For each of 9 point defects in crystals that contain nickel, we calculated the change in volume per atom, density of states near the Fermi level and distance to the site's neighbours with PBEsol, using VASP, and the results are collected in the table below.

```
crystal,crystal structure,defect,change in volume (%),DOS within 0.4 eV of the Fermi level (states/eV per atom),mean distance to neighbours (Å)
YNi5,P6/mmm,6.67% Fe,0.78,1.082,2.40
TiNiSi,Pnma,25% Ga,1.72,0.637,2.51
FeNi,P4/mmm,"6.25% Pt, +0.75% biaxial strain in the (001) plane",1.11,0.798,2.55
Ni3Si,R-3m,"8.33% Au, +1.2% biaxial strain in the (111) plane",2.65,0.463,2.55
TiAlNi2,Heusler,"Fe-doped, cell of 32 atoms",-0.76,0.852,2.58
TiNiSi2,Pmmm,"25% Ta, +1.5% biaxial strain in the (010) plane",1.03,0.502,2.66
Hf5Co4Ni,P4/mmm,10% Sc,-0.40,0.924,2.70
ScNi2,cubic Laves,"Ta-doped, cell of 24 atoms",-0.85,0.823,2.82
KNi2Se2,I4/mmm,"Na-doped, cell of 25 atoms",-1.65,1.030,3.57
```

If you sort the table by distance to the site's neighbours, you will find that a larger distance to the site's neighbours generally means a smaller change in volume per atom. Not every pair follows this pattern. Compare Ni3Si with 8.33% Au and YNi5 with 6.67% Fe: Ni3Si with 8.33% Au has the larger distance to the site's neighbours, 2.55 Å to 2.40 Å, and still its change in volume per atom, 2.65 %, is larger than the 0.78 % of YNi5 with 6.67% Fe. It helps to split the table in two. Of the crystals, 3 contain silicon, and their mean change in volume per atom is 1.80 %, whereas the other crystals have a mean of −0.29 %. At one end of the range is Ni3Si with 8.33% Au, whose change in volume per atom is largest in the table at 2.65 %, and at the other end is Na-doped KNi2Se2, whose change in volume per atom is smallest, at −1.65 %.